The table lists the mean nearest-neighbour distance, surface energy and minimum direct gap of 10 films that contain zinc, as calculated with PBEsol in VASP.

```
crystal          crystal structure    film  mean nearest-neighbour distance (Å)  surface energy (J/m²)  minimum direct gap (eV)
Zn3Te2Se(11-20)               P3m1   4.2 Å                               2.4678                    0.3                      2.4
ZnCdSe2(010)                    Cm   4.1 Å                               2.4216                    0.3                      2.4
MgZnTe2(11-20)                P3m1   6.6 Å                               2.6330                    0.3                      2.3
Mg2ZnHgSe4(010)                 Cm  10.5 Å                               2.4893                    0.3                      1.7
ZnPtAs2(11-20)                 R3m   4.0 Å                               2.3954                    0.4                      0.6
ZnSiP2(11-20)                 P3m1   7.5 Å                               2.2235                    0.6                      0.9
LaZnSbO(100)                P4/nmm   4.2 Å                               2.4119                    0.7                      0.5
ZnCdO2(11-20)                  R3m  10.1 Å                               1.9802                    0.7                      0.7
MgZnO2(010)                   Pmmn   4.2 Å                               2.1069                    0.9                      2.3
MgZn3O4(010)                    Cm   8.1 Å                               1.9206                    1.2                      1.7
```

Among the listed crystals, the mean nearest-neighbour distance is largest for MgZnTe2(11-20), at 2.6330 Å, and smallest for MgZn3O4(010), at 1.9206 Å. When the crystals are compared by surface energy, those with the higher values are mostly found to have a smaller mean nearest-neighbour distance. LaZnSbO(100) and ZnSiP2(11-20) go against this. Although the surface energy of LaZnSbO(100) (0.7 J/m²) is higher than that of ZnSiP2(11-20) (0.6 J/m²), a larger mean nearest-neighbour distance is obtained for LaZnSbO(100): 2.4119 Å against 2.2235 Å.